Runs in GPAW with SCAN gave the density and lattice parameter a of the 11 crystals of the Cu3Au type listed in the table. Unlike the other columns, the mean atomic mass followed directly from the formula.

| crystal | density (g/cm³) | a (Å) | mean atomic mass (u) |
|---|---|---|---|
| Mg3In | 3.5 | 4.45 | 47 |
| HfAl3 | 6.5 | 4.05 | 65 |
| AlCo3 | 7.3 | 3.58 | 51 |
| YIn3 | 7.4 | 4.59 | 108 |
| NaPb3 | 9.3 | 4.86 | 161 |
| BaPb3 | 9.6 | 5.09 | 190 |
| SrPb3 | 9.6 | 4.97 | 177 |
| ScPd3 | 9.7 | 3.97 | 91 |
| YPb3 | 10.5 | 4.82 | 178 |
| HfRh3 | 13.6 | 3.91 | 122 |
| InPt3 | 18.5 | 3.98 | 175 |

Of the crystals in the table, InPt3 had the highest density (18.5 g/cm³) and Mg3In the lowest density (3.5 g/cm³). The table showed a tendency for the density to be higher in crystals whose mean atomic mass was higher. Against this tendency, the density of BaPb3 (9.6 g/cm³) was lower than that of HfRh3 (13.6 g/cm³), even though BaPb3 had the higher mean atomic mass (190 u against 122 u). BaPb3 had heavier atoms than HfRh3 and was still less dense. This followed entirely from the larger volume per atom, 32.892 Å³ compared with 14.888 Å³, since density is mean atomic mass over volume per atom. YPb3 and InPt3 had nearly the same mean atomic mass (178 u and 175 u) but clearly different values of density (10.5 g/cm³ and 18.5 g/cm³).